**Crystals of space group P4/mmm: calculated density of states near the Fermi level and Fermi velocity**

Table 1 gives calculated values of density of states near the Fermi level and Fermi velocity for 12 crystals of space group P4/mmm. The calculations used LDA (VWN) and were run in FLEUR. The crystal structures were relaxed beforehand with PBE. Mean atomic masses are fixed by the composition. They do not depend on the calculations.

```
crystal  mean atomic mass (u)  DOS within 0.2 eV of the Fermi level (states/eV per atom)  mean Fermi velocity (×10⁵ m/s)
LiBi                   107.96                                                      0.338                           12.51
HfNbCN                  74.35                                                      0.365                            7.75
TaNbSiC                 78.49                                                      0.517                            5.93
Zn2TeSe                 84.33                                                      0.437                            5.07
Al2RhIr                 87.27                                                      0.277                            4.48
Ta2Cu                  141.82                                                      0.646                            4.44
TiCrN2                  31.97                                                      0.491                            4.21
Mn2ZnPd                 70.42                                                      0.669                            4.08
TiW                    115.85                                                      1.336                            3.63
TiAl                    37.42                                                      0.918                            3.63
Mn2ZnCd                 71.92                                                      0.866                            3.11
NiSnPF                  56.84                                                      1.141                            2.23
```

- Where the Fermi velocity is higher, the density of states near the Fermi level is usually lower.
- One exception concerns HfNbCN and Al2RhIr. Of the two, HfNbCN has the higher Fermi velocity, at 7.75 ×10⁵ m/s compared with 4.48 ×10⁵ m/s. Its density of states near the Fermi level of 0.365 states/eV per atom is nevertheless higher than the 0.277 states/eV per atom found for Al2RhIr.
- The mean density of states near the Fermi level is 0.915 states/eV per atom over the 3 crystals that contain titanium. Over all other crystals it is 0.584 states/eV per atom.
- TiW shows the highest density of states near the Fermi level in the table, with 1.336 states/eV per atom. Al2RhIr lies at the other end, with 0.277 states/eV per atom.